This table holds calculated maximum zone-centre phonon frequency without LO shift, extinction coefficient at 193 nm and band gap for 6 crystals of two elements. The calculations used HSE06 as implemented in VASP.

| crystal | structure | max. phonon at Γ, no LO shift (cm⁻¹) | extinction coefficient at 193 nm | band gap (eV) |
|---|---|---|---|---|
| CaF2 | fluorite | 319 | 0.0 | 9.31 |
| BeO | P4_2/mnm | 1000 | 0.0 | 9.20 |
| MgO | rock salt | 400 | 0.0 | 6.56 |
| BP | zinc blende | 843 | 1.3 | 1.97 |
| BAs | zinc blende | 720 | 2.4 | 1.85 |
| MgSe | rock salt | 183 | 2.8 | 2.66 |

In most cases, the band gap is smaller where the extinction coefficient at 193 nm is higher. Compare MgSe and BP: extinction coefficient at 193 nm 2.8 against 1.3, band gap 2.66 eV against 1.97 eV. Despite the higher extinction coefficient at 193 nm, MgSe has the larger band gap.